Crystals of space group P3m1 that contain nitrogen: lattice parameter a, estimated Vickers hardness and longitudinal speed of sound

The table lists lattice parameter a, estimated Vickers hardness and longitudinal speed of sound for 8 crystals of space group P3m1 that contain nitrogen, calculated with r2SCAN in VASP.

| crystal | a (Å) | estimated Vickers hardness (GPa) | longitudinal speed of sound (km/s) |
|---|---|---|---|
| In3P2N | 3.96 | 5.2 | 4.889 |
| GaIn2N3 | 3.42 | 9.8 | 5.994 |
| Ga2InN3 | 3.30 | 12.4 | 6.598 |
| Al3P2N | 3.61 | 8.3 | 8.393 |
| GaB2PN2 | 3.02 | 17.4 | 9.280 |
| AlB2PN2 | 2.99 | 20.9 | 11.289 |
| AlBN2 | 2.86 | 22.2 | 11.720 |
| B2PN | 2.89 | 29.7 | 12.457 |

In most pairs of crystals, the one with the higher estimated Vickers hardness has the smaller lattice parameter a. The comparison of B2PN with AlBN2 runs against the tendency: the estimated Vickers hardness of B2PN is higher (29.7 GPa against 22.2 GPa), whereas its lattice parameter a is larger (2.89 Å against 2.86 Å). The 4 crystals that contain boron have a mean estimated Vickers hardness of 22.5 GPa, compared with 8.9 GPa for the others.